# Computed shear moduli of selected crystals of space group I4/mmm

For 10 crystals of space group I4/mmm, the table reports the shear moduli, computed at the PET-MAD-S 1.6+D3(BJ) level in UPET. Mean atomic masses are included for reference. They follow from the formula of each crystal.

```
crystal      mean atomic mass (u)  shear modulus (GPa)
Sc4AlN5                      27.7               179.54
Sc4GaN5                      32.0               162.25
YSc4N5                       33.9               158.28
Ca4CBr4                      54.7                26.96
Ca4CI4                       75.5                22.84
CsRb4Ca2As3                  78.0                14.40
Cs5Ca2As3                    96.9                13.33
Cs4RbCa2As3                  92.2                13.01
Cs2Pb2BrCl5                  93.7                10.05
Cs2Pb2Br5Cl                 111.5                 8.97
```

Crystals with a higher mean atomic mass tend to have a lower shear modulus, although the relation is not strict. The tendency does not hold for Cs5Ca2As3 and Cs4RbCa2As3. Although the mean atomic mass of Cs5Ca2As3 is higher (96.9 u compared with 92.2 u), its shear modulus, 13.33 GPa, is higher than that of Cs4RbCa2As3, 13.01 GPa.

Averaged over the 3 crystals that contain scandium, the shear modulus is 166.69 GPa, while the remaining crystals average 15.65 GPa. Sc4AlN5 shows the highest shear modulus in the set, 179.54 GPa, while Cs2Pb2Br5Cl shows the lowest, 8.97 GPa. The data set includes crystals that exist only on paper. Whether each of them can be made is not something these calculations reveal.